# How films with (010) faces compare: surface energy and mean nearest-neighbour distance

We calculated the surface energy and mean nearest-neighbour distance of 9 films with (010) faces. The method was SevenNet-l3i5, and the program was SevenNet 0.13.0. The results fill the table below.

| crystal | crystal structure | film | surface energy (J/m²) | mean nearest-neighbour distance (Å) |
|---|---|---|---|---|
| AlGaIn2As4(010) | Cm | 4.2 Å | 0.427 | 2.4976 |
| CoNiB2(010) | Amm2 | 7.2 Å | 2.361 | 1.9427 |
| PtGe2(010) | Pnnm | 12.4 Å | 0.846 | 2.5081 |
| YScInN3(010) | Imm2 | 7.0 Å | 0.851 | 2.3022 |
| PdSi(010) | Pnma | 3.4 Å | 1.082 | 2.3887 |
| Zr2HfCN2(010) | Imm2 | 6.9 Å | 1.467 | 2.2619 |
| Pt2SiGe(010) | P2_1/m | 3.6 Å | 0.827 | 2.4168 |
| Hf2TiC3(010) | Immm | 9.0 Å | 1.888 | 2.2019 |
| Mg2TeS(010) | Cm | 8.7 Å | 0.320 | 2.5073 |

PtGe2(010) has the largest mean nearest-neighbour distance in the table, at 2.5081 Å. CoNiB2(010) has the smallest, at 1.9427 Å. Sort the crystals by surface energy, and the mean nearest-neighbour distance mostly falls as you go. The tendency does not hold for PtGe2(010) and AlGaIn2As4(010). With 0.846 J/m² against 0.427 J/m², PtGe2(010) has the higher surface energy, but with 2.5081 Å against 2.4976 Å, its mean nearest-neighbour distance is larger.